# Table of maximum shift of a host atom, defect formation energy and outward shift of the neighbours for point defects in crystals that contain nitrogen

The table lists the maximum shift of a host atom, defect formation energy and outward shift of the neighbours of 8 point defects in crystals that contain nitrogen. All values were calculated with PET-OMat-S in UPET.

| crystal | crystal structure | defect | max. shift of a host atom (Å) | defect formation energy (eV) | mean outward shift of neighbours (Å) |
|---|---|---|---|---|---|
| Ti3CN2 | P-3m1 | N vacancy, cell of 23 atoms | 0.07 | 2.7 | 0.064 |
| Zr2AlN | P6_3/mmc | Al-on-N antisite, cell of 32 atoms | 0.21 | 6.8 | 0.208 |
| Sc8N5 | R-3m | Sc vacancy (site 3 of 4), cell of 51 atoms | 0.13 | 4.8 | 0.125 |
| Al2Ga4InN7 | R3m | N vacancy (site 3 of 7), cell of 41 atoms | 0.16 | 2.4 | -0.050 |
| AlGaPN | R3m | Ga-on-P antisite, cell of 28 atoms | 0.24 | 2.3 | 0.096 |
| ZrHfTiN3 | P3m1 | Zr vacancy, cell of 23 atoms | 0.10 | 2.6 | 0.059 |
| HfTiNbN3 | Imm2 | N vacancy (site 2 of 3), cell of 29 atoms | 0.10 | 2.8 | 0.031 |
| ScAlN2 | Cmmm | Al vacancy, +1.6% biaxial strain in the (110) plane, cell of 31 atoms | 0.26 | 5.8 | 0.217 |

The Al vacancy in ScAlN2 has the largest outward shift of the neighbours in the table, 0.217 Å. The N vacancy in Al2Ga4InN7 has the smallest outward shift of the neighbours, -0.050 Å. The table shows a trend. Where the defect formation energy is higher, the outward shift of the neighbours is mostly larger. The N vacancy in HfTiNbN3 is an exception. Its defect formation energy is higher than that of the Ga-on-P antisite in AlGaPN (2.8 eV against 2.3 eV). Yet its outward shift of the neighbours is smaller: 0.031 Å against 0.096 Å.